The mean nearest-neighbour distance, maximum zone-centre phonon frequency without LO shift and minimum optical phonon frequency in this table belong to 14 crystals of space group Cmcm and result from calculations with PET-MAD-S 1.6 in UPET. The formula alone fixes the mean atomic mass, so this column does not come from the calculations.

| crystal | mean atomic mass (u) | mean nearest-neighbour distance (Å) | max. phonon at Γ, no LO shift (cm⁻¹) | min. optical phonon at Γ (cm⁻¹) |
|---|---|---|---|---|
| InPb2N | 135.81 | 2.6201 | 304 | -163 |
| Na2LiTe3 | 72.62 | 3.0683 | 209 | -55 |
| Zn2InN | 64.90 | 2.2379 | 666 | -50 |
| Au2PbSb2 | 168.93 | 2.6364 | 217 | -41 |
| NaBCl4 | 29.27 | 2.0383 | 684 | 11 |
| KCuS2 | 41.69 | 2.4544 | 397 | 22 |
| Mg2InN | 44.36 | 2.3064 | 572 | 26 |
| TlCdI3 | 139.50 | 3.0972 | 114 | 26 |
| BaSO4 | 38.90 | 1.6865 | 1106 | 29 |
| Al2In | 56.26 | 2.8292 | 280 | 43 |
| MgAg | 66.09 | 2.8205 | 218 | 53 |
| Ca2AuC | 72.28 | 2.6578 | 437 | 54 |
| CsY2CuS4 | 62.81 | 2.6220 | 327 | 55 |
| Na2AuP | 68.48 | 2.6792 | 345 | 56 |

The mean nearest-neighbour distance goes up and down with no clear dependence on the minimum optical phonon frequency. Na2AuP has the highest minimum optical phonon frequency in the table, 56 cm⁻¹, and InPb2N has the lowest, -163 cm⁻¹. The mean minimum optical phonon frequency is -62 cm⁻¹ for the 3 crystals that contain nitrogen and 23 cm⁻¹ for the rest.

Read each negative entry in the table as an imaginary frequency. If you find one, the structure is not stable in the form we computed.